Crystals that contain magnesium: elastic constant C33, Poisson's ratio, minimum direct gap and elastic constant C13

Here are elastic constant C33, Poisson's ratio, minimum direct gap and elastic constant C13 of 9 crystals that contain magnesium. Every number comes from a PBEsol calculation in VASP.

```
crystal           C33 (GPa)  Poisson's ratio  minimum direct gap (eV)  C13 (GPa)
Mg2ZnCdO4 (R-3m)      298.0            0.295                     1.75         99
MgCdSe2 (P-4m2)        59.0            0.363                     1.42         44
Mg2SnS3 (P-3m1)       127.6            0.266                     1.35         51
MgZn5Se6 (P3m1)       112.1            0.321                     1.33         38
MgPbS2 (R-3m)         116.9            0.277                     1.30         50
MgGeS3 (R-3)          119.8            0.310                     1.05         45
MgCd3Te4 (P-4m2)       50.2            0.350                     1.02         35
MgHgS2 (P6_3mc)        92.6            0.373                     0.71         41
Mg2PCl (R3m)           30.8            0.347                     0.17         19
```

Sorting by minimum direct gap roughly sorts by elastic constant C13 as well, with a larger minimum direct gap usually meaning a higher elastic constant C13. MgCdSe2 goes against this: its minimum direct gap is larger than that of MgPbS2 (1.42 eV against 1.30 eV), yet its elastic constant C13 is lower (44 GPa against 50 GPa). MgZn5Se6 and MgGeS3 are another exception: MgZn5Se6 has the larger minimum direct gap (1.33 eV against 1.05 eV), yet its elastic constant C13 is lower (38 GPa against 45 GPa). Of all entries, Mg2ZnCdO4 has the largest minimum direct gap, at 1.75 eV. Mg2PCl has the smallest, at 0.17 eV.